# Table of volume per atom and formation energy for crystals of two elements

Calculations with LDA in SIESTA gave the volume per atom and formation energy of 15 crystals of two elements, which are listed in the table.

```
crystal,structure,volume per atom (Å³),formation energy (eV/atom)
ZrIr3,Cu3Au type,14.941,-0.7654
ZrRh3,Cu3Au type,14.668,-0.7173
NbSi2,P6_422,14.165,-0.6546
WP,Pnma,14.110,-0.4764
Zr2Ni,I4/mcm,17.213,-0.3576
BaGa5,P6/mmm,21.177,-0.3398
Ga2Ir,P4/mmm,16.938,-0.2478
HgSe,I4/mmm,22.308,-0.1592
In4Au,Ccce,23.598,-0.1077
AuPd,R-3m,15.397,-0.0350
NiCu7,C2/m,10.698,0.0031
NiCu,R-3m,10.363,0.0120
Ti2Ta,P3m1,16.352,0.0676
Al3Sn,P6_3/mmc,18.724,0.1320
CoAg,WC type,13.355,0.5179
```

Of all entries, In4Au had the largest volume per atom, at 23.598 Å³, and NiCu the smallest, at 10.363 Å³. In this set, the volume per atom did not follow the formation energy in any clear way.